Crystals that contain germanium: minimum direct gap, volume per atom and density from calculation

The values in the table are the minimum direct gap, volume per atom and density of 9 crystals that contain germanium, each calculated with SCAN in VASP 6.6.1.

```
crystal	structure	minimum direct gap (eV)	volume per atom (Å³)	density (g/cm³)
SiGe3	P-6m2	0.5	22.095	4.6
SiGe	R-3m	0.7	21.340	3.9
NaGeNO	R3m	0.8	17.106	3.0
Si5Ge	P-3m1	1.3	20.432	2.9
Si3Ge	R3m	1.5	20.631	3.2
Si13Ge	R3	1.7	20.161	2.6
GeO2	P4_2/mnm	2.2	9.412	6.2
MgGeO3	Cmcm	3.5	9.100	5.3
SiGeO4	P321	4.5	16.666	2.7
```

Crystals with a larger minimum direct gap mostly had a smaller volume per atom. The tendency did not hold for Si3Ge and NaGeNO. Although Si3Ge had the larger minimum direct gap, 1.5 eV against 0.8 eV, its volume per atom was larger (20.631 Å³ against 17.106 Å³).